Crystals that contain hafnium, calculated density and volume per atom

The table below lists the density and volume per atom of 15 crystals that contain hafnium, calculated with PBE in VASP 6.6.1. The column with the mean atomic mass needs no calculation, since the formula fixes it.

\begin{tabular}{lrrrr}
\hline
crystal & structure & density (g/cm³) & mean atomic mass (u) & volume per atom (Å³) \\
\hline
Sr4HfO & F-43m & 3.8 & 90.83 & 39.47 \\
Mg3Hf & Pmm2 & 4.8 & 62.85 & 21.81 \\
HfH5 & P4mm & 5.9 & 30.59 & 8.68 \\
CaHfAs2 & P-3m1 & 6.5 & 92.10 & 23.59 \\
HfC5 & P-62m & 6.9 & 39.76 & 9.60 \\
HfB2 & fluorite & 8.3 & 66.70 & 13.39 \\
HfB3 & Cu3Au type & 8.9 & 52.73 & 9.80 \\
HfF2 & I4/mmm & 9.5 & 72.16 & 12.59 \\
HfIrC2 & P6/mmm & 9.6 & 98.68 & 17.02 \\
Hf2As3 & P4/mbm & 10.0 & 116.35 & 19.38 \\
HfI & WC type & 10.4 & 152.69 & 24.32 \\
HfC & P6\_3/mmc & 10.6 & 95.25 & 14.86 \\
Hf5F & P4/mmm & 12.5 & 151.91 & 20.16 \\
Hf3Cu & Cu3Au type & 12.6 & 149.75 & 19.69 \\
HfH & NiAs type & 12.6 & 89.75 & 11.79 \\
\hline
\end{tabular}

In most cases, the crystal with the higher mean atomic mass also has the larger volume per atom. Compare HfC and Mg3Hf: HfC has a higher mean atomic mass, 95.25 u against 62.85 u, and still its volume per atom of 14.86 Å³ is smaller than the 21.81 Å³ of Mg3Hf. The mean atomic mass barely separates Sr4HfO and CaHfAs2, at 90.83 u and 92.10 u. The volume per atom does: 39.47 Å³ against 23.59 Å³. The volume per atom ranges from 8.68 Å³ for HfH5 to 39.47 Å³ for Sr4HfO.